Crystals of space group R3m that contain nitrogen, calculated minimum direct gap and effective electron mass

The following table contains calculated minimum direct gap and effective electron mass for 13 crystals of space group R3m that contain nitrogen. The calculations used PBEsol as implemented in VASP.

| crystal | minimum direct gap (eV) | electron mass (mₑ) |
|---|---|---|
| ZrSi2N4 | 2.16 | 0.815 |
| CuCNO | 2.04 | 0.632 |
| HfSi2N4 | 2.43 | 0.446 |
| Al2B3N5 | 3.53 | 0.442 |
| KLaBrN | 2.51 | 0.429 |
| Y3AlInN5 | 1.37 | 0.387 |
| HfSiGe4N8 | 1.89 | 0.266 |
| SrCdNF | 0.58 | 0.266 |
| Al3Ga2N5 | 2.83 | 0.239 |
| ZrSn2N4 | 0.98 | 0.173 |
| InBN2 | 0.82 | 0.170 |
| ZrGe2N4 | 0.97 | 0.147 |
| In2BrN | 0.54 | 0.082 |

The effective electron mass and the minimum direct gap tend to increase together across the table. CuCNO departs from this tendency: its effective electron mass is larger than that of Al3Ga2N5 (0.632 mₑ against 0.239 mₑ), yet its minimum direct gap is smaller (2.04 eV against 2.83 eV). ZrSi2N4 and Al2B3N5 also run counter to the tendency. Although ZrSi2N4 has the larger effective electron mass, at 0.815 mₑ compared with 0.442 mₑ, its minimum direct gap of 2.16 eV is smaller than the 3.53 eV of Al2B3N5. The 3 crystals in the table that contain silicon differ in mean effective electron mass from the others: 0.509 mₑ compared with 0.297 mₑ. The largest and smallest values of the effective electron mass are those of ZrSi2N4 (0.815 mₑ) and In2BrN (0.082 mₑ).